# Calculated mean nearest-neighbour distance, Young's modulus, maximum atomic spin moment and bulk modulus: crystals that contain chlorine

Here 13 crystals that contain chlorine are listed with mean nearest-neighbour distance, Young's modulus, maximum atomic spin moment and bulk modulus. These values were calculated in the unnamed code with rVV10.

```
crystal,structure,mean nearest-neighbour distance (Å),Young's modulus (GPa),max. spin moment of an atom (μB),bulk modulus (GPa)
MnCl2,CdI2 type,2.5556,31.9,4.4,26
MnZnCl4,C2/m,2.5129,31.8,4.4,27
MgMnBr2Cl2,C2/m,2.5985,28.4,4.4,23
MnNiBr2Cl2,C2/m,2.5172,31.0,4.3,26
MnZnBr2Cl2,C2/m,2.5596,28.1,4.3,25
CoCl2,R-3m,2.4547,32.3,2.5,29
CoCl2,C2/m,2.4506,35.5,2.5,29
VCl2,CdI2 type,2.5049,40.4,2.5,30
VCl2,C2/m,2.4843,36.7,2.3,28
Li2ReCl6,R-3,2.4079,29.9,1.8,25
NiCl2,R-3m,2.4202,41.9,1.5,32
CuH12C4N20Cl2,P4nc,1.2413,25.7,0.6,23
TiGaCl6,R3,2.4184,26.9,0.6,21
```

In most pairs of crystals, the one with the larger mean nearest-neighbour distance also has the larger maximum atomic spin moment. The tendency fails for MnZnBr2Cl2 and MnZnCl4. The mean nearest-neighbour distance is 2.5596 Å for MnZnBr2Cl2 and 2.5129 Å for MnZnCl4. The maximum atomic spin moment is 4.3 μB for MnZnBr2Cl2 and 4.4 μB for MnZnCl4, so that of MnZnBr2Cl2 is smaller. The mean nearest-neighbour distance is largest for MgMnBr2Cl2 (2.5985 Å). It is smallest for CuH12C4N20Cl2 (1.2413 Å).